### Calculated shear modulus and density for crystals that contain indium

The table lists the shear modulus and density of 9 crystals that contain indium, calculated with CHGNet 0.3.0 in the chgnet package.

\begin{tabular}{lrrr}
\hline
crystal & structure & shear modulus (GPa) & density (g/cm³) \\
\hline
InCuTe2 & I-42d & 1.7 & 5.773 \\
LaIn3 & Cu3Au type & 3.3 & 7.285 \\
LuIn3 & Cu3Au type & 5.5 & 8.814 \\
GdIn3 & Cu3Au type & 6.8 & 8.158 \\
InPt3 & Cu3Au type & 19.6 & 17.490 \\
NbVIn2O8 & P2 & 28.6 & 5.738 \\
InN & rock salt & 34.5 & 8.105 \\
In2O3 & R-3c & 40.9 & 6.955 \\
AlGaIn2N4 & Pm & 45.2 & 5.944 \\
\hline
\end{tabular}

The shear modulus gives no useful indication of the density here. At 17.490 g/cm³, the density of InPt3 is the highest in the set. NbVIn2O8 has the lowest, 5.738 g/cm³.